**Table of volume per atom, density, Poisson's ratio and transverse speed of sound for crystals that contain indium**

Below are 12 crystals that contain indium. For each one, UPET calculations at the PET-MAD-S 1.6+D3(BJ) level give the volume per atom, density, Poisson's ratio and transverse speed of sound shown.

| crystal | structure | volume per atom (Å³) | density (g/cm³) | Poisson's ratio | transverse speed of sound (km/s) |
|---|---|---|---|---|---|
| Sc4AlGaIn2N8 | Cm | 10.848 | 5.9 | 0.24 | 4.783 |
| Y2Sc2InN5 | C2/m | 12.828 | 5.9 | 0.21 | 4.515 |
| Ga3InP4 | P-43m | 21.233 | 4.4 | 0.26 | 3.188 |
| Y3AlGa3InN8 | Pm | 14.057 | 5.4 | 0.35 | 2.938 |
| Al2Ga2InAs5 | R3m | 23.581 | 4.8 | 0.26 | 2.755 |
| NbInF8 | Amm2 | 12.316 | 4.9 | 0.22 | 2.552 |
| GaInAs2 | R3m | 25.250 | 5.5 | 0.28 | 2.391 |
| AlGaIn4As6 | Cm | 26.032 | 5.3 | 0.29 | 2.360 |
| GaIn4As5 | Imm2 | 26.826 | 5.6 | 0.30 | 2.221 |
| AlGaIn2Sb4 | I-42m | 31.485 | 5.4 | 0.29 | 2.073 |
| Sc2In2As3F3 | C2 | 21.591 | 4.6 | 0.34 | 1.910 |
| GaInAg2Se4 | I-4 | 25.920 | 5.7 | 0.39 | 1.518 |

The transverse speed of sound ranges from 1.518 km/s for GaInAg2Se4 up to 4.783 km/s for Sc4AlGaIn2N8. In general, a larger volume per atom goes with a lower transverse speed of sound in this table. Compare Ga3InP4 and NbInF8: the volume per atom is 21.233 Å³ for Ga3InP4 and 12.316 Å³ for NbInF8, while the transverse speed of sound is 3.188 km/s and 2.552 km/s. So Ga3InP4 has the larger volume per atom but a higher transverse speed of sound.